Calculated volume per atom and Young's modulus for a set of crystals that contain nitrogen

Calculations with PET-OMat-S in UPET provided the volume per atom and Young's modulus of the 8 crystals that contain nitrogen collected in the following table.

```
crystal      structure  volume per atom (Å³)  Young's modulus (GPa)
ScAl3GaInN6         Cm                  12.2                    209
Zr5HfN6           C2/m                  12.1                    329
Ti2Mo2CN          Imm2                  12.7                    182
Al2Ga2InN5         R3m                  12.1                    239
ZrHfTi3MoN6         Cm                  10.5                    338
YSc2In2N5         I4mm                  12.9                    257
Sc2GaInN4         Cmmm                  11.6                    287
Al3P2N            P3m1                  17.2                    117
```

Of all the entries, Al3P2N shows the largest volume per atom (17.2 Å³), while ZrHfTi3MoN6 shows the smallest volume per atom (10.5 Å³). The Young's modulus and the volume per atom vary largely in opposite directions: a higher Young's modulus usually coincides with a smaller volume per atom. YSc2In2N5 and ScAl3GaInN6 do not follow the tendency. The Young's modulus is 257 GPa for YSc2In2N5 and 209 GPa for ScAl3GaInN6, so higher for YSc2In2N5, while the volume per atom of YSc2In2N5 (12.9 Å³) is larger than that of ScAl3GaInN6 (12.2 Å³). The 3 crystals that contain aluminium have a mean volume per atom of 13.8 Å³, while the remaining crystals have a mean of 12.0 Å³.